The table gives density and mean nearest-neighbour distance of 15 crystals that contain hafnium. These are calculated values, obtained with MACE-MPA-0 in MACE.

```
crystal       structure  density (g/cm³)  mean nearest-neighbour distance (Å)
HfCrMoN3           I4mm             9.54                                2.074
HfNb3Se8           Cmmm             6.15                                2.564
ZrHfN2             Pmma            10.34                                2.285
LiHf2InO6            R3             7.60                                2.062
ZrHf2Nb2N5         R-3m            10.18                                2.237
Hf3Bi2S3          P-62m             9.14                                2.654
HfSn3Se2S6           Cm             4.91                                2.602
Zr3Hf2VN6            C2             9.14                                2.233
HfTa          CsCl type            14.68                                2.978
HfTa3Se3O5         Pmm2             8.90                                2.175
Hf3C2              R-3m            12.35                                2.264
HfTeH2O6            R-3             7.12                                1.585
HfCo2       cubic Laves            12.08                                2.573
ZrHf3Se8          P-4m2             7.22                                2.668
HfSnS4             Cmmm             5.12                                2.510
```

No clear link between the mean nearest-neighbour distance and the density appears in these results. The mean nearest-neighbour distance ranges from 1.585 Å for HfTeH2O6 to 2.978 Å for HfTa. The mean nearest-neighbour distance of HfNb3Se8 is 2.564 Å, close to the 2.573 Å of HfCo2. The density is not close: 6.15 g/cm³ for HfNb3Se8, 12.08 g/cm³ for HfCo2.